Table of mean nearest-neighbour distance and density for crystals of two elements

The table below lists the mean nearest-neighbour distance and density of 10 crystals of two elements. All values were calculated with SevenNet-l3i5 in SevenNet.

| crystal | mean nearest-neighbour distance (Å) | density (g/cm³) |
|---|---|---|
| CuSe2 (Pnnm) | 2.434 | 6.2 |
| RuSi2 (fluorite) | 2.463 | 5.7 |
| Cr2Au (I4/mmm) | 2.537 | 12.1 |
| ReW3 (Pm-3n) | 2.600 | 19.0 |
| CoPd3 (P4/mmm) | 2.639 | 10.8 |
| NiW (R-3m) | 2.654 | 14.5 |
| MnPt7 (Cmmm) | 2.727 | 19.3 |
| TaRe (Cmmm) | 2.747 | 18.5 |
| PtSn4 (Ccce) | 2.827 | 9.0 |
| CaCl2 (fluorite) | 2.921 | 2.4 |

Knowing the density of a crystal in this set tells one little about its mean nearest-neighbour distance.